Band gaps across crystals that contain magnesium

This table brings together 7 crystals that contain magnesium and reports their band gaps, which we compute with PBE in GPAW. The crystal structures rest on a relaxation with r2SCAN, carried out before the present calculations. The mean atomic mass in the table follows from the formula and not from the calculations.

```
crystal        structure  band gap (eV)  mean atomic mass (u)
MgZnO2              C2/m          2.283                 30.42
Mg3HgS4             P3m1          1.393                 50.22
MgHg4S5              I-4          0.326                 98.70
MgCd2SnS4           P3m1          1.156                 62.01
Mg2ZnCd2Se2S3         Cm          1.562                 59.29
KMgBi             P4/nmm          0.530                 90.79
MgZn4CdO6             Cm          0.697                 41.19
```

At the top of the range in band gap stands MgZnO2 with 2.283 eV. At the bottom stands MgHg4S5 with 0.326 eV. The table shows a tendency for the mean atomic mass to decrease as the band gap increases. Mg2ZnCd2Se2S3 and MgZn4CdO6 run against this trend: Mg2ZnCd2Se2S3 has the larger band gap (1.562 eV against 0.697 eV), yet its mean atomic mass is higher, 59.29 u against 41.19 u. Of the crystals in the table, 3 contain zinc. Their mean band gap is 1.514 eV, against 0.851 eV for the remainder.